Density and mean nearest-neighbour distance in a set of crystals of three elements

For 8 crystals of three elements, the density and mean nearest-neighbour distance were calculated with PBEsol using Quantum ESPRESSO, and the results are given below. The mean atomic mass was not calculated with the method above. It follows from the chemical formula.

```
crystal   structure  density (g/cm³)  mean atomic mass (u)  mean nearest-neighbour distance (Å)
HfTa3O8         R-3            10.90                  70.8                                 2.04
HfVN2        P4/mmm            10.54                  64.4                                 2.16
Fe2NiPd      P4/mmm             9.55                  69.2                                 2.56
NiRuGe4        R-3m             7.84                  75.0                                 2.47
V2PbO6         Pnma             5.99                  45.0                                 1.81
SrZn2Sb2      P-3m1             5.84                  92.4                                 2.80
CaSeO4       I4_1/a             4.15                  30.5                                 1.78
Na3PSe4       I-43m             3.63                  52.0                                 2.50
```

Crystals with a larger mean nearest-neighbour distance mostly have a higher mean atomic mass as well. An exception is Na3PSe4, whose mean nearest-neighbour distance of 2.50 Å is larger than that of HfTa3O8 (2.04 Å), while its mean atomic mass, 52.0 u, is lower than that of HfTa3O8, 70.8 u. The largest mean nearest-neighbour distance belongs to SrZn2Sb2, at 2.80 Å, while CaSeO4 has the smallest, at 1.78 Å.